### Volume per atom and minimum optical phonon frequency for a set of crystals of the Cu3Au type

Below are the volume per atom and minimum optical phonon frequency of 16 crystals of the Cu3Au type. All values were calculated with PBE, using VASP 6.6.1.

| crystal | volume per atom (Å³) | min. optical phonon at Γ (cm⁻¹) |
|---|---|---|
| La3Tl | 32.8 | 27 |
| La3Al | 31.0 | 33 |
| LaBi3 | 31.7 | 68 |
| InAg3 | 19.0 | 85 |
| LiGa3 | 17.0 | 91 |
| InPt3 | 16.6 | 94 |
| Ag3Pd | 17.1 | 111 |
| TaRh3 | 14.7 | 122 |
| Mg3Sn | 22.6 | 123 |
| ZnAl3 | 16.2 | 125 |
| AgMo3 | 15.9 | 147 |
| MnCu3 | 12.7 | 154 |
| Li3Cu | 15.3 | 189 |
| Nb3Si | 16.8 | 201 |
| Fe3Si | 11.4 | 208 |
| CrAl3 | 14.8 | 222 |

The volume per atom ranges from 11.4 Å³ for Fe3Si to 32.8 Å³ for La3Tl. A higher minimum optical phonon frequency generally goes with a smaller volume per atom. Compare Nb3Si with TaRh3: the minimum optical phonon frequency is 201 cm⁻¹ and 122 cm⁻¹, so Nb3Si has the higher minimum optical phonon frequency. The volume per atom of Nb3Si (16.8 Å³) is nevertheless larger than that of TaRh3 (14.7 Å³). Another counterexample: the minimum optical phonon frequency is higher for Mg3Sn (123 cm⁻¹) than for LiGa3 (91 cm⁻¹), whereas the volume per atom is larger for Mg3Sn (22.6 Å³) than for LiGa3 (17.0 Å³). The 3 crystals that contain lanthanum have a mean volume per atom of 31.8 Å³. The others have a mean of 16.2 Å³.